Collected below are 10 films with (010) faces that contain nickel and their mean nearest-neighbour distance, work function and density of states near the Fermi level, each value the result of a PBEsol calculation in VASP 6.6.1.

| crystal | crystal structure | film | mean nearest-neighbour distance (Å) | work function (eV) | DOS within 0.2 eV of the Fermi level (states/eV per atom) |
|---|---|---|---|---|---|
| NiSi(010) | Pmmn | 6.6 Å | 2.2981 | 4.873 | 0.358 |
| Ni2SiGe(010) | P2_1/m | 6.7 Å | 2.2659 | 4.745 | 0.418 |
| Zn4Ni3Ag(010) | Cmmm | 18.0 Å | 2.4878 | 4.491 | 0.426 |
| NiSi2P3(010) | – | 11 Å, P at the surface | 2.2375 | 5.545 | 0.437 |
| NiCu5(010) | C2/m | 7.5 Å | 2.4434 | 4.480 | 0.462 |
| FeNiB2(010) | Pmc2_1 | 11.7 Å | 1.9237 | 5.169 | 0.514 |
| Co2Ni3Si5(010) | – | 8 Å, Co at the surface | 2.2850 | 4.965 | 0.514 |
| YNi(010) | Pnma | 8.1 Å | 2.5447 | 3.461 | 0.746 |
| Ni3Te2(010) | P2_1/m | 5.6 Å | 2.3951 | 4.632 | 0.863 |
| NiSb2(010) | Pnnm | 6.3 Å | 2.4858 | 4.447 | 0.906 |

Looking at mean nearest-neighbour distance alone, YNi(010) leads with 2.5447 Å, and FeNiB2(010) trails with 1.9237 Å. As a rule, the work function falls as the mean nearest-neighbour distance rises in this table. NiSi(010) and Ni2SiGe(010) go against this tendency. NiSi(010) has the larger mean nearest-neighbour distance (2.2981 Å against 2.2659 Å), yet its work function is larger than that of Ni2SiGe(010): 4.873 eV compared with 4.745 eV.